The work function and density of states near the Fermi level of 9 films with (111) faces that contain gold are listed below. They were computed with GPAW, using PBE. Before these calculations, the structures were relaxed with PBEsol.

```
crystal       crystal structure                     film  work function (eV)  DOS within 0.2 eV of the Fermi level (states/eV per atom)
Ni2Au3(111)                   –  12 Å, Ni at the surface                4.80                                                       1.44
Ta6Au(111)                    –  13 Å, Au at the surface                4.55                                                       1.19
Fe6AuPt(111)                  –   8 Å, Au at the surface                4.94                                                       1.09
Au2Ru3(111)                   –  11 Å, Au at the surface                4.94                                                       0.80
Cu3Au(111)           Cu3Au type                   10.7 Å                4.49                                                       0.38
Ga2Au(111)         antifluorite                    3.5 Å                4.20                                                       0.36
Au(111)                     bcc                    9.4 Å                4.93                                                       0.34
Ag2Au(111)                    –   7 Å, Ag at the surface                4.59                                                       0.31
Ag2Au3(111)                   –  12 Å, Ag at the surface                4.56                                                       0.29
```

For these crystals, the density of states near the Fermi level and the work function appear unrelated.